Results for films with (110) faces, electron affinity, mean nearest-neighbour distance and ionisation energy

The table below lists electron affinity, mean nearest-neighbour distance and ionisation energy for 8 films with (110) faces, all calculated with PBE in VASP 6.6.1.

| crystal | crystal structure | film | electron affinity (eV) | mean nearest-neighbour distance (Å) | ionisation energy (eV) |
|---|---|---|---|---|---|
| SiSe2(110) | I-42d | 8.0 Å | 4.303 | 2.23 | 6.164 |
| AgIO4(110) | I-42m | 11.1 Å | 6.486 | 1.90 | 6.856 |
| ZnSe(110) | zinc blende | 8.1 Å | 3.893 | 2.43 | 5.734 |
| Sc4AlN5(110) | I4/mmm | 8.9 Å | 3.133 | 2.12 | 3.568 |
| MgSnS2(110) | P4/mmm | 11.2 Å | 3.385 | 2.60 | 3.472 |
| MgO(110) | zinc blende | 21.2 Å | 2.648 | 1.97 | 5.521 |
| GaN(110) | zinc blende | 9.7 Å | 4.303 | 1.92 | 5.756 |
| LiAgF2(110) | I-42d | 3.7 Å | 3.469 | 1.93 | 6.386 |

Mostly, the crystals with a higher ionisation energy show a smaller mean nearest-neighbour distance. Compare SiSe2(110) with MgO(110): SiSe2(110) has the higher ionisation energy, 6.164 eV against 5.521 eV, while its mean nearest-neighbour distance of 2.23 Å is larger than the 1.97 Å of MgO(110). ZnSe(110) and Sc4AlN5(110) break the pattern as well. The ionisation energy of ZnSe(110) is higher, at 5.734 eV compared with 3.568 eV, but its mean nearest-neighbour distance (2.43 Å) is larger than that of Sc4AlN5(110) (2.12 Å). ZnSe(110) and GaN(110) have nearly the same ionisation energy (5.734 eV and 5.756 eV), yet their mean nearest-neighbour distance differs clearly, 2.43 Å against 1.92 Å. Of all entries, MgSnS2(110) shows the largest mean nearest-neighbour distance, 2.60 Å, and AgIO4(110) the smallest, 1.90 Å.